For 17 crystals that contain niobium we have calculated the formation energy and mean nearest-neighbour distance with PBE, and the runs were done in the unnamed plane-wave code. The results are tabulated below. Mean atomic masses are worked out from the formulae alone and are not part of the computed results.

| crystal | mean atomic mass (u) | formation energy (eV/atom) | mean nearest-neighbour distance (Å) |
|---|---|---|---|
| NbVO4 (Pmma) | 34.6 | -2.414 | 1.886 |
| Ta2Nb5VN8 (P3m1) | 61.8 | -0.761 | 1.965 |
| TaNb6C7 (R-3m) | 58.7 | -0.622 | 2.238 |
| LuNbSi2 (Pmc2_1) | 81.0 | -0.651 | 2.574 |
| Ta2Nb3P5 (R-3m) | 79.5 | -0.568 | 2.525 |
| HfNb5N6 (P-31m) | 60.6 | -1.021 | 2.247 |
| LaYNb2O8 (C2) | 45.1 | -3.151 | 1.970 |
| TiNb5Ru7W (Amm2) | 100.3 | -0.211 | 2.646 |
| TaNb2C3 (Amm2) | 67.1 | -0.214 | 2.270 |
| Hf2Nb3N5 (R-3m) | 70.6 | -1.250 | 2.229 |
| Ta2Nb3C5 (R-3m) | 70.1 | -0.634 | 2.236 |
| Ta3NbO8 (P4/mmm) | 63.6 | -2.292 | 2.122 |
| Nb3GeO8 (P4/mmm) | 39.9 | -2.112 | 2.107 |
| Na2Nb2Te3O3 (R3m) | 66.3 | -1.194 | 2.505 |
| HfNbW2C3 (R3m) | 96.4 | -0.369 | 2.171 |
| HfTa2Nb2C5 (R3m) | 78.6 | -0.720 | 2.246 |
| LaNbAlPbO6 (P4_2/mmc) | 56.2 | -2.519 | 2.110 |

Taken across the table, the crystals with the higher mean atomic mass mostly show the higher formation energy too. Compare Hf2Nb3N5 and TaNb6C7. Although Hf2Nb3N5 has the higher mean atomic mass (70.6 u, with 58.7 u for TaNb6C7), its formation energy is lower, at -1.250 eV/atom against -0.622 eV/atom. The same happens with LuNbSi2 and TaNb2C3. With 81.0 u for LuNbSi2 against 67.1 u for TaNb2C3, LuNbSi2 has the higher mean atomic mass, and still its formation energy (-0.651 eV/atom) is lower than that of TaNb2C3 (-0.214 eV/atom). Formation energy runs from -3.151 eV/atom for LaYNb2O8 up to -0.211 eV/atom for TiNb5Ru7W. The 6 crystals that contain oxygen have a mean formation energy of -2.280 eV/atom, against -0.638 eV/atom for the others.